Volume per atom, density and formation energy across crystals that contain ruthenium

Here we have 9 crystals that contain ruthenium, and the table gives their volume per atom, density and formation energy as we calculate them with SevenNet-l3i5 in SevenNet.

```
crystal            volume per atom (Å³)  density (g/cm³)  formation energy (eV/atom)
NiRu (P4/mmm)                      12.3             10.7                        0.16
IrRu (CsCl type)                   14.3             17.0                        0.15
CoRu (P3m1)                        12.6             10.6                        0.11
RhRu2 (Immm)                       14.0             12.1                        0.06
LiIn2Ru (Heusler)                  17.4              8.0                       −0.16
CoPtRuSi6 (Imm2)                   14.6              6.6                       −0.47
HfTiRu2N2 (Pm)                     12.3             10.2                       −0.66
Zr4Pt3RuSi4 (Pm)                   16.6              9.7                       −1.11
CaRuO3 (I4/mcm)                    11.8              5.3                       −1.76
```

The density runs from 5.3 g/cm³ for CaRuO3 up to 17.0 g/cm³ for IrRu. The table shows a clear tendency. Crystals whose formation energy is higher mostly have a density that is higher too. One exception shows up with LiIn2Ru and HfTiRu2N2: LiIn2Ru has the higher formation energy (−0.16 eV/atom against −0.66 eV/atom), and still its density is lower, 8.0 g/cm³ against 10.2 g/cm³.